Density of states near the Fermi level and mean nearest-neighbour distance of crystals of space group Imm2

This table gives calculated density of states near the Fermi level and mean nearest-neighbour distance for 8 crystals of space group Imm2. The method is PBEsol, and the calculations were done in CP2K 2026.2. The mean atomic mass is taken from the formula of each crystal. It is not a result of the calculations.

```
crystal    DOS within 0.2 eV of the Fermi level (states/eV per atom)  mean nearest-neighbour distance (Å)  mean atomic mass (u)
SiPb2                                                           0.19                                 2.75                   147
ZrHfW2Mo2                                                       0.48                                 2.82                   138
TaWN2                                                           0.34                                 2.18                    98
TaNbAsP                                                         0.16                                 2.55                    95
TaMoN2                                                          0.34                                 2.17                    76
TaCrN2                                                          0.56                                 2.10                    65
Ti3MoN2                                                         0.69                                 2.01                    45
TiCoRuSi6                                                       0.25                                 2.38                    42
```

ZrHfW2Mo2 has the largest mean nearest-neighbour distance in the table, 2.82 Å. The smallest mean nearest-neighbour distance belongs to Ti3MoN2, at 2.01 Å. In most pairs of crystals, the one with the higher mean atomic mass also has the larger mean nearest-neighbour distance.

Compare TaMoN2 with TiCoRuSi6. With 76 u against 42 u, TaMoN2 has the higher mean atomic mass. Its mean nearest-neighbour distance, however, is smaller, at 2.17 Å against 2.38 Å. Consider TaCrN2 2.10 Å, TaMoN2 2.17 Å, TaWN2 2.18 Å. Each step down the group brings a rise in the mean nearest-neighbour distance.